Calculated substitution energy, distance to the site's neighbours and change in volume per atom (method PBEsol, code GPAW 26.7.0) are tabulated for 10 aluminium-doped crystals.

| crystal | crystal structure | defect | substitution energy (eV) | mean distance to neighbours (Å) | change in volume (%) |
|---|---|---|---|---|---|
| ZrSnSe2S2 | Cc | Al-doped, cell of 24 atoms | −0.666 | 2.5226 | −2.6 |
| InCuSe2 | I-42d | Al-doped, cell of 32 atoms | −0.660 | 2.4385 | −1.4 |
| SrZn2P2 | P-3m1 | Al-doped, cell of 30 atoms | 0.167 | 2.4106 | 0.4 |
| TaSi2 | P6_222 | Al-doped, cell of 27 atoms | 0.314 | 2.8513 | 0.7 |
| ZnCd3Se4 | P-43m | Al-doped, cell of 32 atoms | 0.343 | 2.4367 | 1.3 |
| Si2GeSn | Pmm2 | Al-doped, cell of 24 atoms | 0.452 | 2.6075 | 0.7 |
| SiGe | Pmma | Al-doped, cell of 32 atoms | 0.492 | 2.4444 | 0.8 |
| ZnS | P6_3mc | Al-doped, cell of 36 atoms | 1.168 | 2.2924 | 1.1 |
| NaH | rock salt | Al-doped, cell of 32 atoms | 2.204 | 2.4238 | 3.0 |
| ZrHfSi2O8 | I-4m2 | Al-doped, cell of 36 atoms | 2.862 | 1.7402 | 1.1 |

The substitution energy ranges from −0.666 eV for Al-doped ZrSnSe2S2 to 2.862 eV for Al-doped ZrHfSi2O8. A higher substitution energy mostly goes with a larger change in volume per atom. Al-doped SiGe and Al-doped ZnCd3Se4 do not follow this: Al-doped SiGe has the higher substitution energy (0.492 eV against 0.343 eV), but its change in volume per atom is smaller (0.8 % against 1.3 %). The mean substitution energy is −0.328 eV for the 3 crystals that contain selenium and 1.094 eV for all others.